Crystals of two elements and their longitudinal speed of sound and bulk modulus

Listed here are 10 crystals of two elements with their longitudinal speed of sound and bulk modulus, each obtained from a WC calculation in SIESTA.

```
crystal               longitudinal speed of sound (km/s)  bulk modulus (GPa)
Mg2Si (antifluorite)                                 7.9               58.88
HfC (rock salt)                                      6.3              255.09
WMo (CsCl type)                                      5.8              308.38
TaNb (CsCl type)                                     4.5              198.99
Li3Cu (Cu3Au type)                                   4.5               30.17
LiPd (CsCl type)                                     4.1               82.90
ZnTe (rock salt)                                     4.1               75.76
CdTe (rock salt)                                     3.7               66.63
FeAu3 (Cu3Au type)                                   3.3              173.12
Ga2Au (antifluorite)                                 3.2               81.08
```

The highest bulk modulus in the table belongs to WMo, at 308.38 GPa, and the lowest to Li3Cu, at 30.17 GPa. Here, longitudinal speed of sound seems unrelated to bulk modulus.